# The bulk modulus and volume per atom of crystals of space group P2/m from calculation

Here we turn to 10 crystals of space group P2/m. Their bulk modulus and volume per atom, as listed in the table, come from calculations with SevenNet-0+D3(BJ) performed in SevenNet.

```
crystal,bulk modulus (GPa),volume per atom (Å³)
NaMgHI2,30,24.417
HfSnSe2S2,34,23.037
Li6LaYBi4,43,22.512
ZrPtSe4,61,21.995
Li6LaYSb4,50,21.128
Hf3TiS8,45,20.603
HfPtS4,54,18.820
Li6LaYAs4,67,17.646
Li6LaYP4,66,16.112
Y4AlGaIn4N10,163,12.598
```

A larger volume per atom generally goes along with a lower bulk modulus in this table. A comparison of ZrPtSe4 with Hf3TiS8 runs the other way. With 21.995 Å³ against 20.603 Å³, the volume per atom of ZrPtSe4 is larger, while its bulk modulus, 61 GPa against 45 GPa, is higher. Not all of these crystals need exist outside of calculation. Results of this kind leave open whether they can be made.